None of the values in this table are measured. The density and volume per atom of these 11 crystals of space group P6_3mc come from PET-OMat-S calculations carried out in UPET.

| crystal | density (g/cm³) | volume per atom (Å³) |
|---|---|---|
| K6ZnTe4 | 3.0 | 40.264 |
| K6ZnS4 | 2.2 | 29.677 |
| MgHgSe2 | 5.5 | 28.805 |
| MgCdSe2 | 4.3 | 28.407 |
| MgZnSe2 | 4.1 | 25.306 |
| CaGe2 | 4.3 | 24.119 |
| LiBeSb | 4.5 | 17.032 |
| CdHClO | 4.3 | 16.032 |
| BaNiO3 | 5.9 | 13.623 |
| TiAlWC | 8.3 | 13.496 |
| MgZn2O3 | 4.6 | 12.348 |

Compare density and volume per atom and you find that the higher the density, the smaller the volume per atom, in most but not all cases. A counterexample is MgHgSe2, which has a higher density than CdHClO (5.5 g/cm³ against 4.3 g/cm³) and still a volume per atom that is larger (28.805 Å³ against 16.032 Å³). MgHgSe2 is denser than CdHClO even though it has the larger volume per atom. The reason is that its atoms are heavier on average, 95.71 u against 41.22 u. Density is mean atomic mass over volume per atom, so the heavier atoms more than make up for the extra room. The series MgZnSe2 25.306 Å³, MgCdSe2 28.407 Å³, MgHgSe2 28.805 Å³ swaps one element for its heavier neighbour in the same group, and the volume per atom rises throughout.